**The formation energy and volume per atom of crystals that contain niobium**

The table below lists the formation energy and volume per atom of 16 crystals that contain niobium, all calculated with PBE+D3(BJ) in VASP.

| crystal | formation energy (eV/atom) | volume per atom (Å³) |
|---|---|---|
| ZrHf2NbS8 (P-3m1) | -1.52 | 20.7 |
| ZrHfNbS6 (P3m1) | -1.46 | 20.5 |
| NbS2Cl2 (C2/m) | -1.16 | 21.2 |
| NbW2MoS8 (P3m1) | -1.01 | 17.6 |
| NbW3SeS7 (Cm) | -0.95 | 17.9 |
| ZrNb4TeSe9 (P3m1) | -0.87 | 21.7 |
| Nb3SnS8 (R3m) | -0.84 | 19.6 |
| TaNb3Se8 (P2/m) | -0.81 | 21.3 |
| NbTeS (P3m1) | -0.77 | 21.8 |
| TaNbPdSe6 (Cm) | -0.68 | 21.2 |
| NbSn3S8 (P-3m1) | -0.61 | 21.9 |
| NbSbCl (R3m) | -0.53 | 22.2 |
| NbAsS4 (P-6m2) | -0.48 | 19.0 |
| NbAlAs2Br2 (P2/m) | -0.34 | 22.0 |
| NbPtTe4 (C2/m) | -0.24 | 25.8 |
| NbSnTe4 (P-3m1) | -0.21 | 27.6 |

Next, compare volume per atom and formation energy. In this table, a larger volume per atom usually goes along with a higher formation energy. Not every pair follows it. Compare ZrNb4TeSe9 and NbAsS4: the volume per atom of ZrNb4TeSe9 is 21.7 Å³, that of NbAsS4 is 19.0 Å³, but for the formation energy we find -0.87 eV/atom for ZrNb4TeSe9 and -0.48 eV/atom for NbAsS4, so the formation energy of ZrNb4TeSe9 is lower. The 3 crystals that contain zirconium have a mean formation energy of -1.28 eV/atom. For the others, the mean is -0.66 eV/atom. Among these crystals, NbSnTe4 has the highest formation energy (-0.21 eV/atom). The lowest value, -1.52 eV/atom, is found for ZrHf2NbS8. Compare ZrNb4TeSe9 and NbAlAs2Br2: their volume per atom is nearly the same (21.7 Å³ and 22.0 Å³), but their formation energy differs clearly (-0.87 eV/atom and -0.34 eV/atom). These results do not tell us which of the crystals can be made. Some of them have only ever existed on paper.